Calculated gap between filled and empty levels and maximum atomic spin moment for point defects in crystals that contain aluminium

For 9 point defects in crystals that contain aluminium, the table gives the gap between filled and empty levels and maximum atomic spin moment as calculated with r2SCANh using VASP. The crystal structures were relaxed with r2SCAN beforehand.

| crystal | crystal structure | defect | gap between filled and empty levels (eV) | max. spin moment of an atom (μB) |
|---|---|---|---|---|
| Al4In2P5N | Cm | P-on-Al antisite (site 3 of 4), cell of 24 atoms | 0.0 | 0.000 |
| AlCuSe2 | I-42d | Sn-doped, cell of 32 atoms | 0.0 | 0.000 |
| Al3GaInP5 | R3m | P vacancy (site 2 of 5), cell of 29 atoms | 0.0 | 0.078 |
| Al3GaP4 | Amm2 | P vacancy (next to 4 Al), cell of 31 atoms | 0.6 | 0.090 |
| AlAgTe2 | I-42d | 10% Sn | 0.7 | 0.122 |
| K2Al2Sb2O7 | P-3m1 | Si-doped, cell of 26 atoms | 2.8 | 0.238 |
| AlInAs2 | R3m | In vacancy, cell of 27 atoms | 0.4 | 0.309 |
| ScAlInN3 | P3m1 | N interstitial, cell of 49 atoms | 1.6 | 0.410 |
| AlAs | zinc blende | Ni-doped, cell of 32 atoms | 0.7 | 1.423 |

The maximum atomic spin moment and the gap between filled and empty levels mostly rise together across the table. One exception is Ni-doped AlAs. It has a larger maximum atomic spin moment than Si-doped K2Al2Sb2O7, 1.423 μB against 0.238 μB, but a smaller gap between filled and empty levels, 0.7 eV against 2.8 eV. The tendency also fails for the In vacancy in AlInAs2 compared with AlAgTe2 with 10% Sn. Although the In vacancy in AlInAs2 has a larger maximum atomic spin moment, 0.309 μB against 0.122 μB, its gap between filled and empty levels is smaller: 0.4 eV against 0.7 eV.